**A table of Young's modulus, bulk modulus and band gap for crystals that contain sulfur**

For 6 crystals that contain sulfur, the Young's modulus, bulk modulus and band gap were calculated with PBEsol in Quantum ESPRESSO, and the table gathers the results.

| crystal | structure | Young's modulus (GPa) | bulk modulus (GPa) | band gap (eV) |
|---|---|---|---|---|
| Mg3Te2S | P3m1 | 35.16 | 40.8 | 1.61 |
| Cd2HgTeS2 | P3m1 | 39.92 | 51.6 | 0.00 |
| Ba4TeS3 | Pm-3m | 59.50 | 42.2 | 1.74 |
| ScInS2 | R3m | 75.02 | 53.0 | 0.00 |
| Mg5Se4S | Immm | 112.40 | 67.2 | 1.78 |
| ZnAl2S4 | spinel | 121.57 | 93.2 | 2.36 |

In most rows, band gap and Young's modulus move together: a larger band gap usually comes with a higher Young's modulus. The rule does not hold for every pair. Mg3Te2S has a larger band gap than ScInS2 (1.61 eV against 0.00 eV), yet a lower Young's modulus (35.16 GPa against 75.02 GPa).

The band gaps from PBEsol are usually smaller than the measured ones.